Surface energy, band gap and work function of films with (100) faces

The table below lists the surface energy, band gap and work function of 8 films with (100) faces, as calculated with r2SCAN in VASP 6.6.1.

| crystal | crystal structure | film | surface energy (J/m²) | band gap (eV) | work function (eV) |
|---|---|---|---|---|---|
| AlCu(100) | C2/m | 11.3 Å | 1.4 | 0.0 | 4.673 |
| Sr2AlPd2(100) | Fdd2 | 10.2 Å | 0.9 | 0.0 | 2.902 |
| Hf3Si2(100) | P4/mbm | 14.0 Å | 2.5 | 0.0 | 3.865 |
| B3P2N(100) | Imm2 | 4.5 Å | 1.5 | 0.0 | 5.816 |
| Al2Ru(100) | I4/mmm | 12.5 Å | 2.7 | 0.0 | 4.283 |
| ZrNi2Si2(100) | I4/mmm | 11.2 Å | 2.4 | 0.0 | 4.633 |
| ThNi(100) | Pnma | 13.9 Å | 1.5 | 0.0 | 2.614 |
| NiRuSi2(100) | Pmn2_1 | 7.5 Å | 2.2 | 0.0 | 4.672 |

Within this set of crystals, the work function does not appear to depend on the surface energy in any systematic way.